**Computed band gap and effective hole mass for crystals that contain aluminium**

We report here the band gap and effective hole mass of 10 crystals that contain aluminium, as calculated at the r2SCAN level in the unnamed plane-wave code.

| crystal | band gap (eV) | hole mass (mₑ) |
|---|---|---|
| ScAl2GaO6 (P2_1/c) | 3.55 | 1.46 |
| ZnAlPS (R3m) | 2.56 | 0.39 |
| Al7GaP8 (Pm) | 2.09 | 0.44 |
| AlGa5P6 (Cm) | 1.89 | 0.25 |
| Al3InN4 (P3m1) | 1.86 | 0.76 |
| AlGa4P5 (I-4m2) | 1.85 | 0.25 |
| Al3Ga4Sb7 (R3m) | 0.74 | 0.11 |
| BaTiAl2O6 (P4/mmm) | 0.59 | 1.92 |
| SrTiAl2O6 (P4/mmm) | 0.55 | 0.67 |
| HfAlCN (P3m1) | 0.36 | 0.27 |

The largest band gap in the table is that of ScAl2GaO6 (3.55 eV), and the smallest is that of HfAlCN (0.36 eV). The band gap gives no useful indication of the effective hole mass for the crystals listed here.